Results for crystals that contain oxygen: elastic constant C44, elastic constant C13, mean nearest-neighbour distance and transverse speed of sound

Calculated values of elastic constant C44, elastic constant C13, mean nearest-neighbour distance and transverse speed of sound are given below for 9 crystals that contain oxygen. All were obtained with MACE-MPA-0 in MACE.

| crystal | structure | C44 (GPa) | C13 (GPa) | mean nearest-neighbour distance (Å) | transverse speed of sound (km/s) |
|---|---|---|---|---|---|
| Ba3Hf2SnO9 | P-3m1 | 92 | 89.74 | 2.2683 | 3.4 |
| Ba3TiSn2O9 | P4/mmm | 88 | 84.82 | 2.2111 | 3.6 |
| AlRuBi2O6 | R-3 | 48 | 58.77 | 2.0441 | 2.3 |
| MgCdO2 | P-4m2 | 43 | 86.17 | 2.0620 | 2.5 |
| Nb3CO2 | P-3m1 | 42 | 191.98 | 2.2166 | 2.7 |
| AlInCu2O4 | R-3m | 25 | 87.14 | 1.9177 | 2.8 |
| ScInCdO4 | R3m | 25 | 80.62 | 2.1388 | 2.5 |
| CaPbC2O6 | R-3 | 25 | 51.64 | 1.5373 | 2.3 |
| Al4AsP3O16 | I-4 | 17 | 15.25 | 1.6080 | 3.2 |

A larger mean nearest-neighbour distance mostly goes with a higher elastic constant C13. One departure from this is found for ScInCdO4 compared with AlInCu2O4. The mean nearest-neighbour distance is larger for ScInCdO4 (2.1388 Å against 1.9177 Å), but the elastic constant C13 is lower (80.62 GPa against 87.14 GPa). Of the crystals listed, Ba3Hf2SnO9 has the largest mean nearest-neighbour distance, at 2.2683 Å, and CaPbC2O6 the smallest, at 1.5373 Å.